The table lists volume per atom and lattice parameter c for 14 crystals of the WC type, calculated with LDA in ABINIT.

```
crystal  volume per atom (Å³)  c (Å)
CrC                       7.9   2.59
VC                        8.8   2.63
WN                        9.9   2.85
MoC                      10.0   2.79
WC                       10.1   2.81
TaN                      10.4   2.84
NbN                      10.5   2.84
WB                       11.0   2.97
NbC                      11.2   2.84
MoP                      13.9   3.16
WP                       14.0   3.17
WSi                      14.4   3.47
TaP                      15.1   3.29
NbP                      15.3   3.30
```

The table shows a tendency toward a larger volume per atom in crystals with a larger lattice parameter c. Compare WN and WC: lattice parameter c 2.85 Å against 2.81 Å, volume per atom 9.9 Å³ against 10.1 Å³. Here the larger lattice parameter c comes with a volume per atom that is smaller. Lattice parameter c ranges from 2.59 Å for CrC to 3.47 Å for WSi. Of the crystals listed, 4 contain phosphorus. Their mean lattice parameter c is 3.23 Å, against 2.86 Å for the others. With only one element changing down its group, the lattice parameter c grows at each step (CrC 2.59 Å, MoC 2.79 Å, WC 2.81 Å).